Below you will find 6 crystals that contain nitrogen. Their band gaps were calculated with LDA, and GPAW was the program used. These calculations start from structures that had already been relaxed with r2SCAN+rVV10. Keep in mind that the mean atomic mass needs no calculation of this kind, since the formula already fixes it.

| crystal | structure | mean atomic mass (u) | band gap (eV) |
|---|---|---|---|
| InBPN | Pmm2 | 42.65 | 0.0 |
| AlBN2 | Pmm2 | 16.45 | 2.7 |
| InBN2 | Pmm2 | 38.41 | 0.3 |
| Al3B5P2N6 | P3m1 | 17.56 | 0.2 |
| GaBN2 | Pmm2 | 27.14 | 2.4 |
| GaB3As2N2 | P3m1 | 35.00 | 0.0 |

Here is a series in which only one element moves down its group: AlBN2 2.7 eV, GaBN2 2.4 eV, InBN2 0.3 eV. The band gap drops with each step. Next, compare band gap and mean atomic mass. In this table, a larger band gap usually goes along with a lower mean atomic mass. Looking closely, InBN2 and Al3B5P2N6 do not fit the pattern. The band gap is 0.3 eV for InBN2 and 0.2 eV for Al3B5P2N6, while the mean atomic mass is 38.41 u for InBN2 and 17.56 u for Al3B5P2N6, so the mean atomic mass of InBN2 is higher.